## Crystals that contain lanthanum and their band gap on the k-point mesh and net spin moment per atom

The numbers below are calculated, not measured. They give band gap on the k-point mesh and net spin moment per atom for 11 crystals that contain lanthanum, from r2SCAN runs in VASP 6.6.1. Before these runs, the structures were relaxed with a different method, PBE+U. Zero stands for any gap under 0.1 eV.

```
crystal       structure  gap on the k-point mesh (eV)  net moment per atom (μB)
BaLa2Fe2O7       I4/mmm                           1.8                      0.00
Ba2LaCr3O8       P4/mmm                           0.0                      0.00
La4Cr2Os4O19       I222                           0.2                      0.00
La5FeOs3O16         P-1                           0.0                      0.05
La8CoNi3O17          C2                           0.5                      0.17
La2MgCrO6           P-1                           0.2                      0.20
LaFe3B4O12           C2                           1.6                      0.25
La2Mn2SnO9         C2/m                           1.4                      0.43
LaMnSO6            C2/c                           0.7                      0.44
LaCo2Bi2O7       Cmc2_1                           0.0                      0.57
La3Mn5SnO14        P321                           0.0                      0.87
```

I see no clear link between net spin moment per atom and band gap on the k-point mesh in this table. Of these crystals, 3 contain manganese. Their mean net spin moment per atom is 0.58 μB, against 0.15 μB for the rest.